Data: electron affinity, band gap and surface energy of 10 films that contain indium, each value calculated in Quantum ESPRESSO with PBEsol.

| crystal | crystal structure | film | electron affinity (eV) | band gap (eV) | surface energy (J/m²) |
|---|---|---|---|---|---|
| Cs2InAgF6(110) | Fm-3m | 6.4 Å | 3.787 | 2.52 | 0.3 |
| GaInBi2(11-20) | P3m1 | 6.9 Å | 4.234 | 0.24 | 0.3 |
| In5SbAs2P2(100) | I-4m2 | 8.6 Å | 4.074 | 0.67 | 0.5 |
| AlGaIn3P5(11-20) | R3m | 4.0 Å | 3.745 | 1.85 | 0.6 |
| AlIn2As3(11-20) | P3m1 | 6.3 Å | 4.713 | 0.38 | 0.6 |
| AlGaInP3(010) | Cm | 3.9 Å | 3.768 | 1.90 | 0.7 |
| Ga4InAs2P3(11-20) | R3m | 7.9 Å | 4.101 | 1.08 | 0.7 |
| AlInCO(11-20) | P3m1 | 3.4 Å | 4.630 | 0.47 | 1.1 |
| AlInO3(11-20) | R3c | 10.3 Å | 4.802 | 1.87 | 1.4 |
| Sc5InN6(100) | C2/m | 9.6 Å | 2.932 | 0.57 | 2.8 |

The band gap does not follow the surface energy in any evident way in this table.